Using r2SCAN+rVV10 as implemented in the unnamed plane-wave code, the electron affinity, minimum direct gap, surface energy and ionisation energy of 6 films with (110) faces that contain nitrogen were calculated. The results are shown below.

| crystal | crystal structure | film | electron affinity (eV) | minimum direct gap (eV) | surface energy (J/m²) | ionisation energy (eV) |
|---|---|---|---|---|---|---|
| Si2N2O(110) | Cmc2_1 | 9.4 Å | 2.7 | 4.42 | 2.17 | 6.910 |
| AlN(110) | zinc blende | 13.9 Å | 2.6 | 3.40 | 2.72 | 5.816 |
| NaGe2N3(110) | Cmc2_1 | 15.1 Å | 2.2 | 2.86 | 1.42 | 4.853 |
| ScN(110) | zinc blende | 5.1 Å | 2.2 | 1.79 | 1.90 | 3.612 |
| ScInN2(110) | P4/mmm | 11.4 Å | 3.5 | 0.98 | 1.34 | 3.898 |
| YScInN3(110) | I4mm | 4.7 Å | 2.7 | 0.93 | 1.21 | 3.665 |

As a rule, though with some exceptions, the crystals with the larger minimum direct gaps also have the higher ionisation energies. Not every pair follows the pattern. For ScN(110) and ScInN2(110), the minimum direct gaps are 1.79 eV and 0.98 eV, so ScN(110) has the larger minimum direct gap, yet the ionisation energies are 3.612 eV and 3.898 eV, and the ionisation energy of ScN(110) is the lower one. Among the 3 crystals that contain scandium, the ionisation energy averages 3.725 eV, while the others average 5.860 eV. The ionisation energy is highest for Si2N2O(110) and lowest for ScN(110), with values of 6.910 eV and 3.612 eV.